Computed formation energy and elastic constant C13 for a set of crystals of three elements

The table lists the formation energy and elastic constant C13 of 12 crystals of three elements. We calculate all values with PET-MAD-S 1.6 in UPET 0.3.1.

```
crystal           formation energy (eV/atom)  C13 (GPa)
AlCu2Ag (P3m1)                        −0.061         73
MgRuP2 (R3m)                          −0.217         54
GaInTe2 (P4/mmm)                      −0.306         23
Al6CuIr (P-6m2)                       −0.329         64
TiNbSi2 (P-6m2)                       −0.377        132
Cu2BrCl (P3m1)                        −0.484         44
SrLiN (P4_2/mmc)                      −0.645         31
TaMoN2 (P-3m1)                        −0.801        199
LiInSe2 (P3m1)                        −0.973         15
ZrSi5N8 (I-4)                         −1.163        190
YAlN2 (P3m1)                          −1.444        115
Zr4SeS7 (R3m)                         −1.793         20
```

In this set, the elastic constant C13 does not follow the formation energy in any evident way. With −0.061 eV/atom, AlCu2Ag reaches the highest formation energy of the set. Zr4SeS7 marks the other end with −1.793 eV/atom.